**Computed formation energy and mean nearest-neighbour distance for crystals of space group C2/m that contain nitrogen**

The table lists 18 crystals of space group C2/m that contain nitrogen with their formation energy and mean nearest-neighbour distance. All values were calculated with PET-OMAD-S in UPET.

```
crystal	formation energy (eV/atom)	mean nearest-neighbour distance (Å)
Ga2PN	-0.2082	1.8954
TaZnCdN3	-0.3364	2.1062
AlGaInN3	-0.3680	2.1010
TaZn2N3	-0.4538	2.1189
Li2TaSbN4	-0.5455	2.1396
WMo2N3	-0.5524	2.1588
Sc3B2N5	-0.8633	1.8542
ScInN2	-0.9211	2.2511
Ta2Nb4N3	-1.0809	2.1396
Al5GaN6	-1.1825	2.0284
ScB2N3	-1.2464	1.5756
Sc2GaN3	-1.4257	2.1550
Y2AlN3	-1.4269	2.1752
Zr2CN	-1.5161	2.2893
ZrHfCN	-1.5400	2.2790
ZrHf2CN2	-1.6967	2.2539
ZrHf5N6	-1.9478	2.2333
ZrHf3N4	-1.9495	2.2403
```

Ga2PN has the highest formation energy in the table, −0.2082 eV/atom. ZrHf3N4 has the lowest, −1.9495 eV/atom. Crystals with a larger mean nearest-neighbour distance mostly have a lower formation energy. Compare TaZn2N3 with ScB2N3. The mean nearest-neighbour distance is 2.1189 Å for TaZn2N3 and 1.5756 Å for ScB2N3. The formation energy is −0.4538 eV/atom for TaZn2N3 and −1.2464 eV/atom for ScB2N3, so it is higher for the crystal with the larger mean nearest-neighbour distance. Li2TaSbN4 and Al5GaN6 also break the trend. Li2TaSbN4 has the larger mean nearest-neighbour distance (2.1396 Å against 2.0284 Å), but its formation energy is higher (−0.5455 eV/atom against −1.1825 eV/atom). With almost equal mean nearest-neighbour distances (2.2511 Å and 2.2403 Å), ScInN2 and ZrHf3N4 still differ clearly in formation energy: −0.9211 eV/atom against −1.9495 eV/atom.